**Scandium-doped crystals: distance to the site's neighbours and gap between filled and empty levels**

This entry collects calculated values of the distance to the site's neighbours and gap between filled and empty levels for 13 scandium-doped crystals. All calculations were carried out in VASP at the PBEsol level.

```
crystal,crystal structure,defect,mean distance to neighbours (Å),gap between filled and empty levels (eV)
GaN,wurtzite,"Sc-doped, cell of 36 atoms",2.06,2.1
InCuO2,R-3m,"Sc-doped, cell of 28 atoms",2.13,0.7
CaPdF6,R-3,"Sc-doped, cell of 32 atoms",2.03,0.0
CaMoO4,I4_1/a,"Sc-doped, cell of 48 atoms",2.26,0.0
MgO2,R-3m,"Sc-doped, cell of 24 atoms",2.10,0.0
La2O3,P-3m1,"Sc-doped, cell of 45 atoms",2.52,3.8
Al5Ga3N8,Pm,"Sc-doped, cell of 32 atoms",2.06,3.2
SrCd2As2,P-3m1,"Sc-doped, +1.2% biaxial strain in the (0001) plane, cell of 30 atoms",2.94,0.0
BaZrO3,cubic perovskite,"Sc-doped, cell of 40 atoms",2.10,0.0
Al3GaO6,R3,"Sc-doped, cell of 40 atoms",2.07,4.6
AlBN2,P3m1,"Sc-doped, −2% biaxial strain in the (0001) plane, cell of 32 atoms",1.95,2.8
YH3O3,P6_3,"Sc-doped, cell of 28 atoms",2.37,3.9
Ba2TiSnO6,Fm-3m,"Sc-doped, cell of 40 atoms",2.11,0.0
```

The largest distance to the site's neighbours in the table belongs to Sc-doped SrCd2As2 (2.94 Å), the smallest to Sc-doped AlBN2 (1.95 Å). Within this table, the gap between filled and empty levels and the distance to the site's neighbours show no clear relation to each other. Of the crystals listed, 3 contain nitrogen. Their distance to the site's neighbours averages 2.02 Å, while the remaining crystals average 2.26 Å.